Listed here are 10 crystals with the rutile structure that contain oxygen with their lattice parameter a and band gap. I obtained every value from r2SCAN calculations run in the unnamed plane-wave code.

```
crystal  a (Å)  band gap (eV)
SnO2     4.760          1.768
NbO2     4.943          0.000
TaO2     4.960          0.000
ThO2     5.262          4.718
VO2      4.540          0.000
HfO2     4.838          4.532
GeO2     4.411          2.514
RhO2     4.486          0.000
MnO2     4.383          0.382
MoO2     4.913          0.000
```

In this set, knowing the band gap of a crystal tells little about its lattice parameter a.